We calculated the density of states near the Fermi level and outward shift of the neighbours of 12 point defects in crystals that contain oxygen with PBEsol, using the unnamed code, and collect the results in the table below.

| crystal | crystal structure | defect | DOS within 0.4 eV of the Fermi level (states/eV per atom) | mean outward shift of neighbours (Å) |
|---|---|---|---|---|
| HfTi2WO8 | Pmm2 | Hf-on-Ti antisite (site 2 of 2), cell of 24 atoms | 0.146 | 0.03 |
| Ba3TiTa2O9 | P-3m1 | Ti-on-Ta antisite, cell of 45 atoms | 0.231 | 0.01 |
| MnO2 | P4_2/mnm | O vacancy, cell of 23 atoms | 0.317 | 0.08 |
| TiIr2WO8 | Immm | O vacancy (next to 2 Ir and 1 W), cell of 23 atoms | 0.334 | -0.09 |
| Hf2CO | R-3m | C vacancy, cell of 27 atoms | 0.355 | 0.00 |
| VPbO3 | P4mm | O vacancy (1-fold site), cell of 29 atoms | 0.411 | 0.30 |
| CsRbOs4O12 | F-43m | Os vacancy, cell of 35 atoms | 0.429 | 0.16 |
| In2CuO4 | spinel | In vacancy, cell of 27 atoms | 0.574 | 0.18 |
| SrRuO3 | Cmcm | O vacancy (5-fold site), cell of 29 atoms | 0.619 | -0.04 |
| Sc3InO | Pm-3m | O vacancy, cell of 34 atoms | 0.750 | 0.01 |
| La3AlO | Pm-3m | Al vacancy, cell of 39 atoms | 0.753 | 0.04 |
| Zr4O | R-3 | Zr vacancy (14-fold site), cell of 29 atoms | 0.792 | 0.10 |

Among the crystals considered, the Zr vacancy in Zr4O has the highest density of states near the Fermi level (0.792 states/eV per atom), whereas the Hf-on-Ti antisite in HfTi2WO8 has the lowest density of states near the Fermi level (0.146 states/eV per atom). Across the crystals listed, the outward shift of the neighbours gives no reliable indication of the density of states near the Fermi level. The 3 crystals that contain titanium have a mean density of states near the Fermi level of 0.237 states/eV per atom, compared with 0.556 states/eV per atom for the remaining crystals.